The Young's modulus and Debye temperature shown for these 8 crystals of space group Pm come from SevenNet-0 calculations run in SevenNet.

| crystal | Young's modulus (GPa) | elastic Debye temperature (K) |
|---|---|---|
| HfCo2PdSi4 | 119 | 332.6 |
| GdY3Ga4O12 | 187 | 489.7 |
| B6Sb2AsP3 | 130 | 448.7 |
| Al3GaSb2As2 | 56 | 249.6 |
| Mg2AlGaIn2O8 | 147 | 484.6 |
| NiCu4AgSn2 | 65 | 217.0 |
| Zr3PtSi4 | 99 | 295.8 |
| PtPb3Te2Se2 | 31 | 127.1 |

The Debye temperature and the Young's modulus mostly rise together across the table. Al3GaSb2As2 runs against this: its Debye temperature is higher than that of NiCu4AgSn2 (249.6 K against 217.0 K), yet its Young's modulus is lower (56 GPa against 65 GPa).